Bulk modulus, density and shear modulus computed for crystals that contain hafnium

14 crystals that contain hafnium were calculated with PET-OMAD-S in UPET 0.3.1. The table gives their bulk modulus, density and shear modulus.

```
crystal               bulk modulus (GPa)  density (g/cm³)  shear modulus (GPa)
Zr2Hf2Si4SeS3 (I4mm)              130.47            6.836                   83
HfS (WC type)                     157.66           10.503                  106
ZrHfIn2 (Pmc2_1)                  100.80            9.380                   47
HfWS4 (Imma)                       60.10            7.172                   33
Hf6Al2CN (C2/m)                   133.92           11.444                   81
HfTiW2O8 (Cmm2)                   241.20            8.825                   97
HfGeO4 (I4_1/a)                   228.43            8.531                   95
Hf3AlC (Cmcm)                     129.03           11.197                   80
Mg4HfSi2SnN8 (P1)                 142.22            4.816                   72
Hf2TaC3 (C2/m)                    257.33           13.543                  174
HfV2B6 (R-3m)                     245.72            7.562                  222
HfTa2Nb2C5 (P1)                   277.65           11.662                  154
HfSiC2 (Cm)                       161.94            7.530                   37
Hf2TaNbC4 (Imm2)                  259.75           12.212                  164
```

Of all entries, HfV2B6 reaches the highest shear modulus (222 GPa), while HfWS4 has the lowest (33 GPa). Crystals with a higher bulk modulus mostly have a higher shear modulus as well.

Compare HfSiC2 with Zr2Hf2Si4SeS3: bulk modulus 161.94 GPa and 130.47 GPa, shear modulus 37 GPa and 83 GPa. Here the higher bulk modulus comes with the lower shear modulus. HfTiW2O8 and HfV2B6 have nearly the same bulk modulus, 241.20 GPa and 245.72 GPa, but clearly different shear moduli, 97 GPa and 222 GPa.